Crystals of space group P4/nmm compared by volume per atom and shear modulus

What follows is a table of 9 crystals of space group P4/nmm. For each, the volume per atom and shear modulus come from calculations with HSE06, carried out in the unnamed code.

| crystal | volume per atom (Å³) | shear modulus (GPa) |
|---|---|---|
| ScHfSn | 23.4 | 40.4 |
| ZrTiAg | 19.2 | 47.8 |
| ZrTiCu | 17.5 | 48.6 |
| TaPd | 16.4 | 90.0 |
| ZrNiGe2 | 16.1 | 70.9 |
| ZrCoGe2 | 15.8 | 94.6 |
| TaNbAl6 | 15.7 | 116.1 |
| TaNbN | 13.0 | 120.2 |
| TaCrN | 10.9 | 206.4 |

The shear modulus and the volume per atom are broadly linked in an inverse way, in that crystals with a higher shear modulus mostly show a smaller volume per atom. One exception is TaPd. Its shear modulus of 90.0 GPa is higher than the 70.9 GPa of ZrNiGe2, but its volume per atom, at 16.4 Å³, is larger than that of ZrNiGe2, at 16.1 Å³.